Table of c-axis lattice thermal conductivity at 300 K, density and mean nearest-neighbour distance for crystals of space group P4_2/mnm

This table holds calculated c-axis lattice thermal conductivity at 300 K, density and mean nearest-neighbour distance for 6 crystals of space group P4_2/mnm. The calculations used PBEsol and were run in VASP 6.6.1. I did not calculate the mean atomic mass. It comes directly from the chemical formula.

```json
[
  {"crystal": "BeO", "c-axis lattice thermal conductivity at 300 K (W/(m K))": 305.71, "density (g/cm³)": 2.901, "mean atomic mass (u)": 12.5, "mean nearest-neighbour distance (Å)": 1.62},
  {"crystal": "AlN", "c-axis lattice thermal conductivity at 300 K (W/(m K))": 274.60, "density (g/cm³)": 3.125, "mean atomic mass (u)": 20.5, "mean nearest-neighbour distance (Å)": 1.87},
  {"crystal": "AlP", "c-axis lattice thermal conductivity at 300 K (W/(m K))": 47.86, "density (g/cm³)": 2.244, "mean atomic mass (u)": 29.0, "mean nearest-neighbour distance (Å)": 2.35},
  {"crystal": "AlAs", "c-axis lattice thermal conductivity at 300 K (W/(m K))": 28.56, "density (g/cm³)": 3.519, "mean atomic mass (u)": 51.0, "mean nearest-neighbour distance (Å)": 2.44},
  {"crystal": "InP", "c-axis lattice thermal conductivity at 300 K (W/(m K))": 27.09, "density (g/cm³)": 4.518, "mean atomic mass (u)": 72.9, "mean nearest-neighbour distance (Å)": 2.53},
  {"crystal": "AlSb", "c-axis lattice thermal conductivity at 300 K (W/(m K))": 14.97, "density (g/cm³)": 3.998, "mean atomic mass (u)": 74.4, "mean nearest-neighbour distance (Å)": 2.66}
]
```

Of the crystals in the table, BeO has the highest c-axis lattice thermal conductivity at 300 K, at 305.71 W/(m K), and AlSb has the lowest c-axis lattice thermal conductivity at 300 K, at 14.97 W/(m K). Each crystal's rank in c-axis lattice thermal conductivity at 300 K counted from the top equals its rank in mean nearest-neighbour distance counted from the bottom.